Crystals that contain indium and their calculated minimum direct gap, density and mean nearest-neighbour distance

The following table gives calculated values of minimum direct gap, density and mean nearest-neighbour distance for 19 crystals that contain indium. The calculations were carried out in VASP at the r2SCAN level.

\begin{tabular}{lrrr}
\hline
crystal & minimum direct gap (eV) & density (g/cm³) & mean nearest-neighbour distance (Å) \\
\hline
GaInSeS (Pmn2\_1) & 1.952 & 5.0 & 2.44 \\
Ga2InN3 (I-4m2) & 1.019 & 6.4 & 2.00 \\
Zn2Ga3InO8 (R-3m) & 2.679 & 6.3 & 2.00 \\
InB3Sb2P2 (R3m) & 0.220 & 5.2 & 2.13 \\
In4SbAsP2 (Pmm2) & 0.156 & 5.2 & 2.63 \\
In2TeSe (Fmmm) & 0.196 & 5.8 & 2.90 \\
Ba4NbInO8 (C2/m) & 3.286 & 6.3 & 2.22 \\
AlIn2Sb2As (I-4m2) & 0.456 & 5.1 & 2.68 \\
Al5InSb4As2 (P3m1) & 0.704 & 4.4 & 2.58 \\
YScIn2N4 (R-3m) & 2.374 & 6.8 & 2.33 \\
Al2Ga3InP6 (Cm) & 1.719 & 3.7 & 2.37 \\
AlIn5As6 (P3m1) & 0.353 & 5.3 & 2.59 \\
ScGaIn2N4 (R3m) & 1.729 & 7.2 & 2.24 \\
Al3Ga2In3P8 (Cm) & 1.776 & 3.8 & 2.39 \\
ScAl2InO6 (P-3m1) & 3.810 & 4.8 & 1.92 \\
Ga2InAs3 (I-4m2) & 0.467 & 5.4 & 2.50 \\
Y3In4N7 (C2/m) & 1.730 & 7.2 & 2.35 \\
ZnIn4CdO8 (F-43m) & 1.728 & 6.8 & 2.13 \\
AlGaIn4Sb6 (Pm) & 0.188 & 5.4 & 2.74 \\
\hline
\end{tabular}

At the upper end of the mean nearest-neighbour distance values stands In2TeSe with 2.90 Å, and at the lower end stands ScAl2InO6 with 1.92 Å. Crystals with a larger minimum direct gap tend to have a smaller mean nearest-neighbour distance, although the trend is not strict.

Not all crystals follow the trend, as GaInSeS and InB3Sb2P2 show. The minimum direct gap is larger for GaInSeS (1.952 eV versus 0.220 eV), but the mean nearest-neighbour distance of GaInSeS, 2.44 Å, is larger than that of InB3Sb2P2, 2.13 Å. The same kind of deviation also occurs for YScIn2N4 relative to Ga2InN3, where a larger minimum direct gap (2.374 eV versus 1.019 eV) is accompanied by a mean nearest-neighbour distance that is larger (2.33 Å versus 2.00 Å).